We consider 14 crystals of space group P-6m2. Their formation energy, minimum optical phonon frequency and maximum zone-centre phonon frequency without LO shift were computed in UPET at the PET-OMat-S level and are listed below.

| crystal | formation energy (eV/atom) | min. optical phonon at Γ (cm⁻¹) | max. phonon at Γ, no LO shift (cm⁻¹) |
|---|---|---|---|
| InCu2Ag3 | 0.127 | 43.05 | 193.3 |
| ZrWGe2 | 0.015 | 122.14 | 257.4 |
| TiAlW | -0.036 | -127.22 | 280.8 |
| Cr4AlSnC2 | -0.064 | 74.73 | 636.1 |
| NdFeAgSi3 | -0.220 | 49.66 | 407.2 |
| Na6SiS | -0.276 | 60.68 | 235.0 |
| ZrAlInC | -0.283 | -26.44 | 544.4 |
| W3Mo2N5 | -0.293 | 50.27 | 529.6 |
| TaW4N5 | -0.397 | 47.22 | 474.2 |
| TaWN2 | -0.691 | 117.17 | 509.1 |
| TiMo3N4 | -0.768 | 117.35 | 626.7 |
| V5MoN6 | -1.102 | 105.42 | 663.1 |
| HfV5N6 | -1.135 | 73.25 | 682.9 |
| Zr2Hf2CN3 | -1.223 | 61.57 | 530.0 |

The maximum zone-centre phonon frequency without LO shift and the formation energy tend to move in opposite directions. Where the maximum zone-centre phonon frequency without LO shift is higher, the formation energy is mostly lower. Compare Cr4AlSnC2 and TaW4N5. The maximum zone-centre phonon frequency without LO shift of Cr4AlSnC2 is higher, at 636.1 cm⁻¹ against 474.2 cm⁻¹. Yet its formation energy is higher: -0.064 eV/atom against -0.397 eV/atom. ZrAlInC and TaWN2 also run against the tendency. With 544.4 cm⁻¹, the maximum zone-centre phonon frequency without LO shift of ZrAlInC is higher than the 509.1 cm⁻¹ of TaWN2. The formation energy of ZrAlInC, at -0.283 eV/atom, is higher than that of TaWN2, at -0.691 eV/atom. The formation energy reaches its maximum for InCu2Ag3 and its minimum for Zr2Hf2CN3. The two values are 0.127 eV/atom and -1.223 eV/atom.

Some frequencies in the table are listed as negative. These are imaginary frequencies by convention. They show that the structure is not stable in this form.